Mean nearest-neighbour distance, density and density of states near the Fermi level of crystals that contain ruthenium: Calculated Values

The table lists the mean nearest-neighbour distance, density and density of states near the Fermi level of 12 crystals that contain ruthenium, calculated with TPSS in VASP.

```
crystal             mean nearest-neighbour distance (Å)  density (g/cm³)  DOS within 0.2 eV of the Fermi level (states/eV per atom)
TaRu (CsCl type)                                  2.735            14.87                                                        1.5
PtRu (R-3m)                                       2.728            17.05                                                        1.4
PtRu2 (P-62m)                                     2.686            15.58                                                        1.2
VRu3 (Cu3Au type)                                 2.671            10.91                                                        1.2
TiRu (CsCl type)                                  2.652             8.62                                                        0.3
TiAlPtRu (P4mm)                                   2.642            10.64                                                        0.5
AlRu (CsCl type)                                  2.590             7.95                                                        0.8
NiRu2 (P-62m)                                     2.577            11.44                                                        1.2
CoRu (CsCl type)                                  2.517            10.82                                                        1.5
RuSi (P6_3/mmc)                                   2.337             6.37                                                        0.3
TaRuPb2O6 (P4/mmm)                                2.130            10.15                                                        0.2
Sr2TiRuO6 (P4/mmm)                                2.113             5.74                                                        0.4
```

- Where the density is higher, the mean nearest-neighbour distance is usually larger too.
- Compare NiRu2 with TiRu: the density is 11.44 g/cm³ against 8.62 g/cm³, while the mean nearest-neighbour distance is 2.577 Å against 2.652 Å, so NiRu2 has the smaller mean nearest-neighbour distance despite the higher density.
- At 17.05 g/cm³, the density of PtRu is the highest in the set, and at 5.74 g/cm³, that of Sr2TiRuO6 is the lowest.